Computed outward shift of the neighbours and maximum gap near the Fermi level of selected point defects in crystals that contain antimony

For each of 8 point defects in crystals that contain antimony, the table lists the outward shift of the neighbours and maximum gap near the Fermi level. These are computed values, obtained with PBE+D3(BJ) as implemented in VASP.

| crystal | crystal structure | defect | mean outward shift of neighbours (Å) | max. gap near the Fermi level (eV) |
|---|---|---|---|---|
| Bi3SbTe5Se | Cm | Bi vacancy (site 2 of 3), cell of 29 atoms | -0.061 | 0.373 |
| SbSI | Pnma | I-on-S antisite, cell of 24 atoms | 0.227 | 1.321 |
| BiSb3Te4Se2 | Cm | Te vacancy (site 1 of 4), cell of 29 atoms | -0.180 | 0.207 |
| Sb2Te3 | R-3m | Sb vacancy, −1% biaxial strain in the (0001) plane, cell of 34 atoms | -0.103 | 0.232 |
| Sb4Te3Se3 | Pm | Se vacancy (site 5 of 6), cell of 39 atoms | -0.213 | 0.201 |
| SbSeI | Pnma | I-on-Se antisite, cell of 36 atoms | 0.213 | 1.248 |
| Bi2Sb2Te5Se | R3m | Bi vacancy (site 2 of 2), cell of 29 atoms | -0.136 | 0.397 |
| Sb2S3 | C2/m | S-on-Sb antisite (3-fold site), cell of 30 atoms | -0.040 | 0.267 |

If one sorts the crystals by outward shift of the neighbours, the maximum gap near the Fermi level mostly increases along with it: a larger outward shift of the neighbours tends to come with a larger maximum gap near the Fermi level. Compare the S-on-Sb antisite in Sb2S3 with the Bi vacancy in Bi2Sb2Te5Se. The outward shift of the neighbours of the S-on-Sb antisite in Sb2S3 is larger (-0.040 Å against -0.136 Å), while its maximum gap near the Fermi level is smaller (0.267 eV against 0.397 eV), contrary to the tendency.

The largest outward shift of the neighbours in the table belongs to the I-on-S antisite in SbSI, at 0.227 Å. The smallest belongs to the Se vacancy in Sb4Te3Se3, at -0.213 Å. If we separate the 5 crystals that contain tellurium from the rest, their mean outward shift of the neighbours is -0.139 Å, against 0.133 Å for the rest.